Here 16 crystals that contain scandium are listed with density, formation energy, effective hole mass and mean nearest-neighbour distance. These values were calculated in GPAW with r2SCAN.

| crystal | structure | density (g/cm³) | formation energy (eV/atom) | hole mass (mₑ) | mean nearest-neighbour distance (Å) |
|---|---|---|---|---|---|
| LiScAg2Cl6 | Fm-3m | 3.475 | -1.4311 | 1.38 | 2.625 |
| ScTaPb2O6 | Fm-3m | 9.098 | -2.5686 | 0.49 | 2.171 |
| YScIn2N4 | Cm | 6.794 | -0.9725 | 0.57 | 2.290 |
| ScNbPb2O6 | Amm2 | 7.708 | -2.5303 | 0.62 | 2.020 |
| ScAlGaN3 | P3m1 | 5.228 | -1.2048 | 0.71 | 2.111 |
| ScAl2InN4 | P4mm | 5.407 | -1.0806 | 0.55 | 2.011 |
| ScNiAs | half-Heusler | 6.089 | -1.0987 | 0.27 | 2.510 |
| ScTlSe2 | R-3m | 6.480 | -1.4625 | 0.25 | 2.868 |
| ScAlO3 | cubic perovskite | 4.205 | -3.1193 | 0.66 | 1.959 |
| LiScSe2 | I4_1/amd | 4.237 | -1.8047 | 0.40 | 2.692 |
| Sc2TiPbO6 | R32 | 5.749 | -2.9095 | 4.83 | 1.970 |
| Y2ScInN4 | P4mm | 6.098 | -1.4702 | 0.40 | 2.282 |
| ScCdS2Cl | P2/m | 3.672 | -1.3805 | 0.55 | 2.558 |
| YSc5N6 | P4/mmm | 4.594 | -2.1142 | 0.35 | 2.226 |
| ScTaO4 | Cmmm | 6.755 | -3.4301 | 2.07 | 1.997 |
| LuScSi2O7 | C2 | 4.861 | -3.4196 | 3.13 | 1.728 |

The effective hole mass ranges from 0.25 mₑ for ScTlSe2 to 4.83 mₑ for Sc2TiPbO6. In most pairs of crystals, the one with the larger effective hole mass has the smaller mean nearest-neighbour distance. One exception is LiScAg2Cl6. Its effective hole mass of 1.38 mₑ exceeds the 0.49 mₑ of ScTaPb2O6. Its mean nearest-neighbour distance, 2.625 Å, is nevertheless larger than the 2.171 Å of ScTaPb2O6. The 6 crystals that contain oxygen have a mean effective hole mass of 1.97 mₑ. For the others the mean is 0.54 mₑ.